This table records the minimum direct gap, ionisation energy and electron affinity calculated for 6 sheets that contain molybdenum. GPAW was used with HSE06@PBE throughout. The crystal structures had been relaxed with rVV10 before these calculations.

```
crystal	form	minimum direct gap (eV)	ionisation energy (eV)	electron affinity (eV)
W2MoS6	single layer	2.290	6.0	3.7
MoS2	2 layers	2.201	5.7	3.9
MoSe2	3 layers	1.909	5.2	3.7
WMoSe4	2 layers	1.743	5.3	3.6
MoTe2	3 layers	1.457	4.9	3.6
WMoTe4	4 layers	1.365	4.8	3.5
```

Where the electron affinity was larger, the minimum direct gap was usually larger too. The tendency did not hold for MoS2 and W2MoS6. MoS2 had an electron affinity of 3.9 eV and a minimum direct gap of 2.201 eV, while W2MoS6 had 3.7 eV and 2.290 eV, so the larger electron affinity came with the smaller minimum direct gap. The 3 crystals that contain tungsten had a mean electron affinity of 3.6 eV, the others one of 3.7 eV. The largest electron affinity in the table, 3.9 eV, was found for MoS2. The smallest, 3.5 eV, was found for WMoTe4.